### Density, band gap and mean nearest-neighbour distance of crystals of space group Cmmm

We used GPAW with rSCAN to calculate the density, band gap and mean nearest-neighbour distance of 7 crystals of space group Cmmm, and the table summarizes what came out.

```
crystal,density (g/cm³),band gap (eV),mean nearest-neighbour distance (Å)
SiGeO4,5.326,3.9,1.8067
SnSiO4,5.936,3.1,1.8352
HfGeO4,7.973,2.2,1.9310
GeSnO4,6.665,1.9,1.9195
TaGa,12.693,0.0,2.7546
TiMo,7.573,0.0,2.6540
Lu2CoRu5B4,10.612,0.0,2.2784
```

TaGa stands out with the highest density, 12.693 g/cm³, whereas the lowest value, 5.326 g/cm³, is found for SiGeO4. There is a general tendency for the mean nearest-neighbour distance to be larger where the density is higher.

HfGeO4 and TiMo go against this tendency: with a density of 7.973 g/cm³, HfGeO4 exceeds TiMo (7.573 g/cm³) in this respect, yet its mean nearest-neighbour distance, 1.9310 Å, is smaller than that of TiMo, 2.6540 Å. For the 4 crystals that contain oxygen, the mean density comes to 6.475 g/cm³, and for the rest it comes to 10.293 g/cm³.